Computed density of states near the Fermi level and Fermi velocity for crystals of four elements

Below are 16 crystals of four elements. The columns give their density of states near the Fermi level and Fermi velocity. These values come from PBE calculations in FLEUR MaX-R8.1. Before these calculations, the structures had been relaxed with PBEsol. The mean atomic mass is a property of the formula. The calculations do not produce it.

| crystal | structure | DOS within 0.2 eV of the Fermi level (states/eV per atom) | mean atomic mass (u) | mean Fermi velocity (×10⁵ m/s) |
|---|---|---|---|---|
| CoNiCuSn | F-43m | 0.871 | 75.0 | 3.476 |
| FeCoNiPt | Pmmm | 0.674 | 92.1 | 3.512 |
| HfNbCN | R3m | 0.326 | 74.4 | 6.743 |
| TaWCN | R3m | 0.322 | 97.7 | 6.648 |
| AlCuAgPt | Pmmm | 0.373 | 98.4 | 7.044 |
| FeCoNiPt | P2/m | 0.848 | 92.1 | 3.242 |
| ZnNiAuRh | F-43m | 1.023 | 106.0 | 1.866 |
| InBSbP | Pmm2 | 0.448 | 69.6 | 6.652 |
| GaInSbAs | C2/m | 0.376 | 95.3 | 10.416 |
| TiVCN | R3m | 0.412 | 31.2 | 4.379 |
| CuAuPdSn | P3m1 | 0.443 | 121.4 | 7.415 |
| TaCoIrRu | Pmmm | 0.806 | 133.3 | 4.034 |
| MgZrGaRu | F-43m | 0.611 | 71.6 | 4.415 |
| NbRuCN | P-6m2 | 0.751 | 55.0 | 3.838 |
| TaRuWMo | F-43m | 0.758 | 140.5 | 4.009 |
| TaMoCN | P3m1 | 0.263 | 75.7 | 3.696 |

Crystals with a higher Fermi velocity mostly have a lower density of states near the Fermi level. This is a tendency, not a strict rule. Compare InBSbP with TaMoCN. The Fermi velocity is higher for InBSbP, at 6.652 ×10⁵ m/s against 3.696 ×10⁵ m/s. The density of states near the Fermi level of InBSbP, 0.448 states/eV per atom, is nevertheless higher than that of TaMoCN, 0.263 states/eV per atom.